In the table, 9 tantalum vacancies in crystals that contain sulfur appear with their outward shift of the neighbours, defect formation energy, maximum shift of a host atom and density of states near the Fermi level. Each value was calculated with PBE+D3(BJ) in VASP 6.6.1.

| crystal | crystal structure | defect | mean outward shift of neighbours (Å) | defect formation energy (eV) | max. shift of a host atom (Å) | DOS within 0.4 eV of the Fermi level (states/eV per atom) |
|---|---|---|---|---|---|---|
| TaSeS | P3m1 | Ta vacancy (site 4 of 4), cell of 35 atoms | 0.491 | 4.074 | 1.453 | 0.558 |
| TaSnS4 | P2/m | Ta vacancy, cell of 23 atoms | 0.227 | 4.610 | 0.805 | 0.265 |
| Ta2WMoS8 | Pmm2 | Ta vacancy (site 2 of 2), cell of 23 atoms | 0.032 | 6.665 | 0.082 | 0.532 |
| Ta3NbS8 | Imm2 | Ta vacancy (site 1 of 2), cell of 23 atoms | 0.027 | 5.865 | 0.095 | 0.597 |
| TaWS4 | P-6m2 | Ta vacancy, cell of 23 atoms | 0.022 | 5.566 | 0.070 | 0.285 |
| TaMoSe3S | P3m1 | Ta vacancy, cell of 23 atoms | −0.004 | 3.785 | 0.083 | 0.246 |
| TaMoSe2S2 | P-6m2 | Ta vacancy, −3% biaxial strain in the (0001) plane, cell of 23 atoms | −0.039 | 2.919 | 0.067 | 0.228 |
| Ta2Se3S | P3m1 | Ta vacancy (next to 6 Se), cell of 23 atoms | −0.113 | 3.469 | 0.128 | 0.514 |
| Ta2PdS6 | C2/m | Ta vacancy, cell of 26 atoms | −0.138 | 6.568 | 1.464 | 0.223 |

Comparing the columns for maximum shift of a host atom and defect formation energy revealed no clear tendency in either direction. For the Ta vacancy in Ta2WMoS8 and the Ta vacancy in TaMoSe3S, the maximum shift of a host atom hardly differed (0.082 Å against 0.083 Å), yet the defect formation energy was 6.665 eV for the first and 3.785 eV for the second. The 3 crystals that contain molybdenum had a mean maximum shift of a host atom of 0.077 Å, against 0.669 Å for the rest. The defects were neutral, and their energies were for atoms exchanged with the pure elements.